## Crystals of three elements and their calculated formation energy, volume per atom and maximum atomic spin moment

Calculations with VASP at the PBE+U level supply the formation energy, volume per atom and maximum atomic spin moment of the 11 crystals of three elements assembled in the table. The mean atomic mass given in the table is not a calculated result but follows directly from the chemical formula.

| crystal | structure | formation energy (eV/atom) | volume per atom (Å³) | mean atomic mass (u) | max. spin moment of an atom (μB) |
|---|---|---|---|---|---|
| Li2GdIn4 | Pnma | −0.32 | 22.6 | 90.06 | 7.0 |
| EuPd4Si4 | I4/m | −0.54 | 18.4 | 76.66 | 6.7 |
| Li6EuAl6 | C2/m | −0.17 | 18.1 | 27.35 | 6.7 |
| BaGd2O4 | Pnma | −3.61 | 16.5 | 73.69 | 6.8 |
| Eu2Cu6Si5 | I4/mmm | −0.30 | 16.4 | 63.51 | 6.7 |
| GdHfF7 | P2_1 | −4.31 | 16.4 | 52.08 | 6.8 |
| MnNiF4 | P-4m2 | −2.29 | 11.9 | 31.60 | 4.7 |
| MgMn5O8 | C2 | −2.20 | 11.6 | 30.50 | 4.5 |
| LaEuB12 | P4/mmm | −0.51 | 10.3 | 30.04 | 6.7 |
| Co4SiO7 | P6_3 | −1.73 | 10.3 | 31.32 | 2.7 |
| Co7SnO12 | R-3 | −1.25 | 9.2 | 36.16 | 1.9 |

On the whole, the maximum atomic spin moment and the volume per atom rise together: where the maximum atomic spin moment is larger, the volume per atom is usually larger too. One departure from the trend concerns GdHfF7 and EuPd4Si4. Although the maximum atomic spin moment of GdHfF7 is larger, at 6.8 μB compared with 6.7 μB, its volume per atom is smaller, 16.4 Å³ against 18.4 Å³. With almost matching maximum atomic spin moments of 6.8 μB and 6.7 μB, GdHfF7 and LaEuB12 nonetheless differ distinctly in volume per atom (16.4 Å³ versus 10.3 Å³).